### Crystals that contain gallium, calculated band gaps

This page collects calculated band gaps for 13 crystals that contain gallium. The calculations were carried out in GPAW at the HSE06@PBE level. The calculations were done on structures that had previously been relaxed with PBEsol. The mean atomic mass column is obtained from the formula alone, not from the calculations.

<table>
<tr><th>crystal</th><th>mean atomic mass (u)</th><th>band gap (eV)</th></tr>
<tr><td>GaBAs2 (R3m)</td><td>58</td><td>0.9</td></tr>
<tr><td>AlGa4InAs6 (P3m1)</td><td>73</td><td>1.0</td></tr>
<tr><td>Al3GaSb4 (Pm)</td><td>80</td><td>1.1</td></tr>
<tr><td>Ga2BAs3 (I-4m2)</td><td>63</td><td>1.2</td></tr>
<tr><td>Al2Ga2AsN3 (Fmm2)</td><td>39</td><td>1.4</td></tr>
<tr><td>Ga4InN5 (R-3m)</td><td>46</td><td>1.6</td></tr>
<tr><td>AlGa2AsP2 (Cm)</td><td>51</td><td>2.1</td></tr>
<tr><td>Al2GaP3 (P3m1)</td><td>36</td><td>2.3</td></tr>
<tr><td>YAlGaInN4 (Cm)</td><td>45</td><td>2.3</td></tr>
<tr><td>YGa5N6 (Cm)</td><td>43</td><td>2.8</td></tr>
<tr><td>Mg2AlGa3O8 (R-3m)</td><td>29</td><td>5.2</td></tr>
<tr><td>Zn2Al3GaO8 (R-3m)</td><td>29</td><td>5.5</td></tr>
<tr><td>GaPO4 (I-4)</td><td>27</td><td>6.7</td></tr>
</table>

Crystals with a larger band gap tend to have a lower mean atomic mass. This does not hold for every pair. Al3GaSb4 has a larger band gap than GaBAs2 (1.1 eV against 0.9 eV), but a higher mean atomic mass (80 u against 58 u).